Listed are 16 point defects in crystals that contain gallium together with their change in volume per atom and maximum gap near the Fermi level. The values were calculated in the unnamed plane-wave code with r2SCAN.

| crystal | crystal structure | defect | change in volume (%) | max. gap near the Fermi level (eV) |
|---|---|---|---|---|
| ScAlGa2In2N6 | Cm | Se-doped, cell of 36 atoms | 4.015 | 1.49 |
| Ga2HgSe4 | I-4 | 12.5% Bi | 3.753 | 0.40 |
| LaGaO3 | R-3c | Sn-doped, cell of 40 atoms | 3.444 | 3.82 |
| Al7GaAs8 | P-4m2 | Pb-doped, cell of 32 atoms | 2.701 | 1.04 |
| LaGaS2O | Pbcm | Cl-doped, cell of 40 atoms | 2.340 | 2.23 |
| Ga2O3 | Ia-3 | F-doped, cell of 40 atoms | 1.975 | 2.93 |
| Ga2TeS2 | I4_1md | Cl-doped, cell of 30 atoms | 1.491 | 1.33 |
| Al3Ga2InP6 | Cm | Sn-doped, cell of 36 atoms | 1.291 | 1.70 |
| Ga2S3 | P6_1 | Ge-doped, cell of 30 atoms | 1.172 | 1.06 |
| Sc3Ga2InN6 | Cm | C-doped, cell of 24 atoms | 1.073 | 1.39 |
| Ga2In2As3P | R3m | Sn-doped, cell of 32 atoms | 1.027 | 0.37 |
| AlGaIn2P4 | Cm | Zn-doped, −2% biaxial strain in the (001) plane, cell of 32 atoms | 0.177 | 1.63 |
| Ga2In5As5P2 | R3m | Cd-doped, cell of 56 atoms | −0.098 | 0.25 |
| GaAgTe2 | I-42d | Zn-doped, cell of 32 atoms | −0.498 | 0.79 |
| Al2GaInSbAs3 | P1 | 16.7% Ge | −0.916 | 0.70 |
| Ca2Ga2O5 | Ima2 | Al-doped, cell of 36 atoms | −1.069 | 3.23 |

Within this table, the maximum gap near the Fermi level and the change in volume per atom show no clear relation to each other. Separating the 4 crystals that contain oxygen from the others gives mean maximum gap near the Fermi level values of 3.05 eV and 1.01 eV respectively.